# Current results on surface energy, work function and density of states near the Fermi level for films that contain silicon

So far I have finished 8 films that contain silicon. The table shows their surface energy, work function and density of states near the Fermi level, all calculated with PBE in Quantum ESPRESSO.

| crystal | crystal structure | film | surface energy (J/m²) | work function (eV) | DOS within 0.2 eV of the Fermi level (states/eV per atom) |
|---|---|---|---|---|---|
| Pd2Si(10-10) | P-62m | 22.6 Å | 1.400 | 4.680 | 0.225 |
| NiSi(001) | Pmmn | 9.4 Å | 1.469 | 4.145 | 0.303 |
| SrSi2(110) | I4_1/amd | 7.9 Å | 0.676 | 3.337 | 0.488 |
| ZrSiGe(010) | Fdd2 | 11.4 Å | 1.565 | 3.534 | 0.527 |
| CoPdSi2(001) | P2_1 | 4.7 Å | 0.920 | 4.713 | 0.558 |
| W3Si4Ge2(100) | C2/m | 8.0 Å | 2.007 | 4.527 | 0.648 |
| Zr3Ru2WSi3(010) | Amm2 | 11.9 Å | 2.474 | 3.921 | 0.648 |
| HfCoSi(110) | half-Heusler | 6.1 Å | 1.805 | 4.033 | 0.927 |

The values of work function do not follow the surface energy in any obvious way. CoPdSi2(001) comes out with the largest work function in the table, 4.713 eV, while the smallest work function, 3.337 eV, belongs to SrSi2(110).